Table of defect formation energy, maximum atomic spin moment and outward shift of the neighbours for point defects in crystals that contain vanadium

We calculated the defect formation energy, maximum atomic spin moment and outward shift of the neighbours of 14 point defects in crystals that contain vanadium. The method was PBEsol, and the program was the unnamed code. The results are in the table.

| crystal | crystal structure | defect | defect formation energy (eV) | max. spin moment of an atom (μB) | mean outward shift of neighbours (Å) |
|---|---|---|---|---|---|
| Na3VO4 | I-42m | V vacancy, cell of 31 atoms | 13.0 | 0.177 | −0.5 |
| VClO | – | O vacancy, sheet, cell of 23 atoms | 5.0 | 1.534 | −0.1 |
| Nb4VSe8 | P6_3/mmc | Se vacancy (3-fold site), cell of 25 atoms | 3.4 | 1.647 | 0.0 |
| VMnO4 | Cmmm | Mn-on-V antisite, cell of 24 atoms | 2.3 | 2.306 | 0.0 |
| Li2VAlO4 | Pmmn | V-on-Li antisite, cell of 32 atoms | 2.8 | 1.596 | 0.0 |
| VWS4 | – | V vacancy, sheet, cell of 35 atoms | 6.5 | 0.383 | 0.0 |
| Zr3Hf2VN6 | C2 | Zr vacancy (site 1 of 3), cell of 35 atoms | 3.1 | 1.081 | 0.1 |
| VO2 | P4_2/mnm | V vacancy, cell of 23 atoms | 4.7 | 0.643 | 0.1 |
| Ti3VO8 | Cmmm | Ti vacancy (site 1 of 2), cell of 23 atoms | 10.6 | 0.213 | 0.1 |
| VPbO3 | P4mm | O vacancy (2-fold site), cell of 29 atoms | 4.4 | 0.739 | 0.2 |
| V6O7F5 | Amm2 | V vacancy (next to 1 F and 5 O), cell of 35 atoms | 2.8 | 1.524 | 0.2 |
| Mg2V2O7 | C2/m | O vacancy (4-fold site), cell of 32 atoms | 4.5 | 0.545 | 0.2 |
| NbVO4 | P2_1 | O vacancy (site 3 of 4), cell of 35 atoms | 5.1 | 1.365 | 0.2 |
| HfTi2VO8 | Cmm2 | O vacancy (site 4 of 4), cell of 23 atoms | 3.7 | 1.203 | 0.4 |

The maximum atomic spin moment ranged from 0.177 μB for the V vacancy in Na3VO4 to 2.306 μB for the Mn-on-V antisite in VMnO4. A higher defect formation energy generally went with a smaller maximum atomic spin moment. This was a tendency, not a strict rule. The O vacancy in VClO went against this. Its defect formation energy was higher than that of the Zr vacancy in Zr3Hf2VN6 (5.0 eV against 3.1 eV). Yet its maximum atomic spin moment was larger: 1.534 μB against 1.081 μB. The defects were neutral. Their energies were taken for atoms exchanged with the pure elements.